The change in volume per atom, maximum gap near the Fermi level and distance to the site's neighbours below are computed values. We got them with PBE+D3(BJ) in GPAW 26.7.0, for 6 point defects in crystals that contain nitrogen.

| crystal | crystal structure | defect | change in volume (%) | max. gap near the Fermi level (eV) | mean distance to neighbours (Å) |
|---|---|---|---|---|---|
| SrSnNCl | R3m | 25% Tl | -1.86 | 0.230 | 2.8889 |
| AlBPN | P-6m2 | 25% Ti, +1.5% biaxial strain in the (0001) plane | -5.06 | 0.449 | 1.8973 |
| ZrTiI2N2 | Pmm2 | Se-doped, cell of 24 atoms | -1.31 | 0.461 | 2.7222 |
| GaAlN2 | P3m1 | 25% Sn | 4.40 | 0.872 | 2.1853 |
| AlN | wurtzite | 25% C | 4.19 | 2.416 | 2.0003 |
| SiGe5N8 | Pm | 20% Al | 0.50 | 2.453 | 1.8624 |

- Now compare the maximum gap near the Fermi level with the change in volume per atom. A larger maximum gap near the Fermi level mostly comes with a larger change in volume per atom.
- The trend isn't perfect. Compare SiGe5N8 with 20% Al with GaAlN2 with 25% Sn. Maximum gap near the Fermi level: 2.453 eV and 0.872 eV. Change in volume per atom: 0.50 % and 4.40 %. So SiGe5N8 with 20% Al has the larger maximum gap near the Fermi level, but its change in volume per atom is smaller.
- For the change in volume per atom, the two ends are GaAlN2 with 25% Sn at 4.40 % and AlBPN with 25% Ti at -5.06 %.